Below are 13 point defects in crystals that contain titanium. For each, the change in volume per atom, distance to the site's neighbours and density of states near the Fermi level are given. The values come from PBEsol calculations in Quantum ESPRESSO 7.5.

| crystal | crystal structure | defect | change in volume (%) | mean distance to neighbours (Å) | DOS within 0.4 eV of the Fermi level (states/eV per atom) |
|---|---|---|---|---|---|
| Ti2InN | P6_3/mmc | 25% Zn | −2.3 | 2.912 | 0.49 |
| Ti2AlCu | Cmmm | 12.5% Zr | 2.7 | 2.822 | 0.92 |
| TiAl2NiCu4 | Pmmm | 25% Ge, +1% biaxial strain in the (010) plane | 0.8 | 2.668 | 0.57 |
| TiInNi2 | Heusler | 12.5% Hf | 1.1 | 2.666 | 0.77 |
| HfTiSi2 | Cm | 12.5% Ge | 0.8 | 2.647 | 0.35 |
| HfTiN | Cmmm | 25% Pb | 2.9 | 2.522 | 0.55 |
| Ti4WC5 | R-3m | 20% P | 9.3 | 2.489 | 0.36 |
| HfTiN2 | P4/mmm | Se-doped, cell of 32 atoms | 4.6 | 2.465 | 0.38 |
| Ti3CrN4 | Pm-3m | Bi-doped, cell of 32 atoms | 5.3 | 2.270 | 0.36 |
| Zr2HfTi3N6 | P3m1 | 16.7% O | 0.3 | 2.263 | 0.38 |
| HfTiBN | R3m | 14.3% C | 0.4 | 2.226 | 0.25 |
| TiNbMo2N4 | P2/m | 12.5% W | 0.1 | 2.154 | 0.33 |
| TiMoN2 | P6_3/mmc | Nb-doped, cell of 32 atoms | 0.7 | 2.150 | 0.41 |

As a rule, the density of states near the Fermi level is higher where the distance to the site's neighbours is larger. The rule is not strict. An exception: HfTiSi2 with 12.5% Ge has a larger distance to the site's neighbours than Nb-doped TiMoN2 (2.647 Å against 2.150 Å). Its density of states near the Fermi level is lower all the same (0.35 states/eV per atom against 0.41 states/eV per atom).